## Volume per atom and band gap for a set of crystals of space group P3m1

For 12 crystals of space group P3m1, the table gives the volume per atom and band gap as obtained from LAK calculations carried out with VASP. The column with the mean atomic mass is taken from the formula of each crystal rather than computed.

| crystal | volume per atom (Å³) | band gap (eV) | mean atomic mass (u) |
|---|---|---|---|
| NbWCN | 11.07 | 0.00 | 75.7 |
| Ga3AlN4 | 11.44 | 3.01 | 36.5 |
| YAlN2 | 14.52 | 2.42 | 36.0 |
| ScInN2 | 15.47 | 1.96 | 46.9 |
| NaLiSO | 16.27 | 0.50 | 19.5 |
| RbLiSO | 22.82 | 0.97 | 35.1 |
| SiGe5 | 23.52 | 0.71 | 65.2 |
| BaTiS3 | 24.57 | 0.94 | 56.3 |
| BaTiSe3 | 28.31 | 0.71 | 84.4 |
| Hg2SeS | 29.58 | 0.00 | 128.1 |
| Ge2Pb3C | 29.77 | 0.00 | 129.8 |
| BaTiTe3 | 35.50 | 0.44 | 113.6 |

If the crystals are compared in pairs, the one with the higher mean atomic mass mostly has the smaller band gap. An exception is found in ScInN2 and NaLiSO, where the crystal with the higher mean atomic mass, ScInN2 (46.9 u against 19.5 u), has the larger band gap, 1.96 eV against 0.50 eV. The 4 crystals that contain nitrogen have a mean band gap of 1.85 eV, compared with 0.53 eV for the rest.